### Computed net spin moment per atom and band gap on the k-point mesh for a set of crystals that contain manganese

The table below gives the net spin moment per atom and band gap on the k-point mesh of 8 crystals that contain manganese, as calculated with r2SCAN in VASP. These calculations start from structures that had been relaxed with PBE+U. Gaps under 0.1 eV are given as zero. It should be understood that the mean atomic mass follows from the formula and is not a calculated result.

```
crystal              mean atomic mass (u)  net moment per atom (μB)  gap on the k-point mesh (eV)
Lu4Mn3O10 (I4/mmm)                     60                      0.76                           0.0
Mn2Tl2O5 (Cmc2_1)                      67                      0.01                           0.0
Mn3PtO7 (P2_1/m)                       43                      0.85                           0.0
Mn2InMo4O17 (P-3m1)                    37                      0.29                           0.0
Na3LiMn8O16 (Pm)                       28                      1.00                           0.4
Mn3Al2InO9 (Cmc2_1)                    32                      0.00                           0.7
K2MnO2 (Ibam)                          33                      0.00                           1.3
LiMnAlO4 (Pnma)                        22                      0.43                           2.3
```

Crystals with a larger band gap on the k-point mesh tend, on the whole, to have a lower mean atomic mass. The tendency does not hold for K2MnO2 and Na3LiMn8O16. With a band gap on the k-point mesh of 1.3 eV, K2MnO2 lies above Na3LiMn8O16 at 0.4 eV, yet the mean atomic mass of K2MnO2 is higher, with 33 u against 28 u.

It should be borne in mind that such calculations do not establish whether all these crystals can be made. Some of them are purely hypothetical.